## Barium-doped crystals: distance to the site's neighbours and substitution energy

The table below lists the distance to the site's neighbours and substitution energy of 9 barium-doped crystals. All values were calculated with PBEsol in Quantum ESPRESSO.

```
crystal   crystal structure                      defect  mean distance to neighbours (Å)  substitution energy (eV)
LaB6                  Pm-3m  Ba-doped, cell of 56 atoms                            3.058                      0.92
LaC2                 I4/mmm  Ba-doped, cell of 24 atoms                            2.905                      1.48
CsRbNiF6              F-43m  Ba-doped, cell of 36 atoms                            2.880                     -3.83
LaP               rock salt  Ba-doped, cell of 32 atoms                            3.112                      2.08
RbAgF3               I4/mcm  Ba-doped, cell of 30 atoms                            2.964                     -3.72
CaLi2           cubic Laves  Ba-doped, cell of 24 atoms                            3.743                      0.22
K4ZnAsP                 R3m  Ba-doped, cell of 28 atoms                            3.680                     -0.33
SrPd2As2             I4/mmm  Ba-doped, cell of 25 atoms                            3.383                      0.12
CaPtSi3                I4mm  Ba-doped, cell of 25 atoms                            3.286                      0.27
```

The highest substitution energy in the table belongs to Ba-doped LaP, at 2.08 eV. At the other end, Ba-doped CsRbNiF6 has the lowest substitution energy, at -3.83 eV. In this table the distance to the site's neighbours and the substitution energy show no clear relation to each other. If you separate out the 3 crystals that contain lanthanum, their mean substitution energy comes to 1.49 eV. The remaining crystals have a mean of -1.21 eV.